Crystals of space group P31m, computed longitudinal speed of sound, shear modulus and formation energy

Calculated longitudinal speed of sound, shear modulus and formation energy for 10 crystals of space group P31m follow. Method: PET-OMAD-S, program: UPET.

\begin{tabular}{lrrr}
\hline
crystal & longitudinal speed of sound (km/s) & shear modulus (GPa) & formation energy (eV/atom) \\
\hline
TaVCN & 7.0 & 181.11 & -0.7992 \\
Y2Sc3Al3InN9 & 8.3 & 126.12 & -1.4414 \\
HfTaN & 5.0 & 118.02 & -1.2624 \\
AlGa2In3P6 & 5.2 & 34.48 & -0.2956 \\
Al2GaAg3S6 & 5.0 & 31.03 & -0.6224 \\
Be5CdTe6 & 4.2 & 30.15 & -0.3308 \\
Zn6Te5S & 3.9 & 24.02 & -0.4528 \\
Sr3Zn6Sb3AsP2 & 3.9 & 21.72 & -0.5462 \\
In6Sb3As2P & 3.6 & 20.25 & -0.1033 \\
Cd5HgTe6 & 3.0 & 12.64 & -0.3361 \\
\hline
\end{tabular}

Of all entries, In6Sb3As2P shows the highest formation energy (−0.1033 eV/atom) and Y2Sc3Al3InN9 the lowest (−1.4414 eV/atom). Crystals with a higher shear modulus mostly have a lower formation energy. Compare AlGa2In3P6 and Sr3Zn6Sb3AsP2: shear modulus is 34.48 GPa and 21.72 GPa, formation energy is −0.2956 eV/atom and −0.5462 eV/atom. So AlGa2In3P6 has the higher shear modulus but the higher formation energy.